**Crystals that contain ruthenium and their calculated volume per atom, formation energy and density**

The table below lists the volume per atom, formation energy and density of 9 crystals that contain ruthenium. All values were calculated with LDA in SIESTA 5.4.2.

```
crystal       structure  volume per atom (Å³)  formation energy (eV/atom)  density (g/cm³)
TiAl3Ru2           Pmmm                13.794                      -0.517             6.64
Al4NiIr2Ru         Cmmm                12.635                      -0.851            10.71
Ta2Nb2RuMoN6        P-6                10.951                      -1.155            10.47
Ti2Al3PtRu4         R3m                13.463                      -0.881             9.57
Hf3CoRu2B3         Amm2                12.050                      -0.807            12.69
NbIr2RuO8          Imm2                10.616                      -1.769             9.21
Ni3RuSi8         P4/mmm                13.239                      -0.449             5.25
Co2PtRuSi8       P4/mmm                13.693                      -0.502             6.45
Al4NiRhRu2         R-3m                12.514                      -0.833             7.82
```

- The formation energy and the volume per atom move mostly in the same direction: a higher formation energy usually goes with a larger volume per atom.
- Compare Hf3CoRu2B3 with Ti2Al3PtRu4: although Hf3CoRu2B3 has the higher formation energy, -0.807 eV/atom as opposed to -0.881 eV/atom, its volume per atom (12.050 Å³) is smaller than that of Ti2Al3PtRu4 (13.463 Å³).
- The comparison of Ni3RuSi8 with TiAl3Ru2 shows yet another exception of the same kind. With -0.449 eV/atom, Ni3RuSi8 has the higher formation energy (against -0.517 eV/atom for TiAl3Ru2), and still its volume per atom, 13.239 Å³, is smaller than the 13.794 Å³ obtained for TiAl3Ru2.